Table of band gap and volume per atom for crystals of four elements

The table lists the band gap and volume per atom of 14 crystals of four elements. I calculated all values with WC in Quantum ESPRESSO.

```
crystal    structure  band gap (eV)  volume per atom (Å³)
NbWSiC          P3m1           0.00                  13.1
Ta2V2CN         P3m1           0.00                  12.1
WMoSiC          P3m1           0.00                  12.5
AlCoCuIr       F-43m           0.00                  12.3
TaWCN          P-6m2           0.00                  10.6
TaVCN          P-6m2           0.00                  11.5
AlGaSbP         P3m1           0.00                  24.5
GaInAsP         Pmm2           0.19                  24.0
LiZnAgS2       I-4m2           0.44                  16.9
MgCdHgS3        P3m1           0.63                  24.2
ScGaCu2O4      P-3m1           1.01                  11.7
AlGaCu2O4      P-3m1           1.31                  10.5
CuCSN         P6_3mc           1.85                  16.6
Na4WMoO8       F-43m           4.52                  13.6
```

Across the table, the volume per atom and the band gap vary without a clear pattern between them.